**Crystals that contain indium: formation energy and minimum direct gap**

Here we compare 12 crystals that contain indium. We calculate their formation energy and minimum direct gap with PBE, using VASP. The formula fixes the mean atomic mass, so no calculation enters it.

```
crystal               formation energy (eV/atom)  minimum direct gap (eV)  mean atomic mass (u)
Al2In2Sb3P (Pmm2)                          −0.17                     0.16                 84.98
GaInCu2S4 (I-4)                            −0.53                     0.32                 54.98
Ga2In3N5 (R-3m)                             0.25                     0.33                 55.39
YIn3N4 (R-3m)                              −0.21                     0.47                 61.17
YSc2In2N5 (Cm)                             −0.95                     1.40                 47.85
Sc3Al4InN8 (R-3m)                          −1.19                     1.41                 29.35
Al3GaIn2N6 (P31m)                          −0.67                     1.42                 38.70
LuGa2InO6 (Cm)                             −2.15                     1.93                 52.52
Cs2ScInI6 (Fm-3m)                          −1.35                     1.96                118.70
Mg2GaInO5 (P6_3/mmc)                       −2.17                     2.09                 34.79
Li2LuInI6 (Fm-3m)                          −0.93                     2.20                106.51
Al3InN4 (C2/m)                             −0.70                     2.92                 31.47
```

Of all entries, Ga2In3N5 shows the highest formation energy (0.25 eV/atom), while Mg2GaInO5 shows the lowest formation energy (−2.17 eV/atom). Crystals with a larger minimum direct gap mostly have a lower formation energy.

Al3InN4 and LuGa2InO6 break the tendency. The minimum direct gap is larger for Al3InN4 (2.92 eV, against 1.93 eV), while the formation energy is higher for Al3InN4 (−0.70 eV/atom, against −2.15 eV/atom). Another exception appears when we compare Al3GaIn2N6 with YSc2In2N5. Although Al3GaIn2N6 shows the larger minimum direct gap (1.42 eV against 1.40 eV for YSc2In2N5), its formation energy is higher, with −0.67 eV/atom against −0.95 eV/atom. On average, the formation energy is −0.58 eV/atom for the 6 crystals that contain nitrogen and −1.22 eV/atom for the others.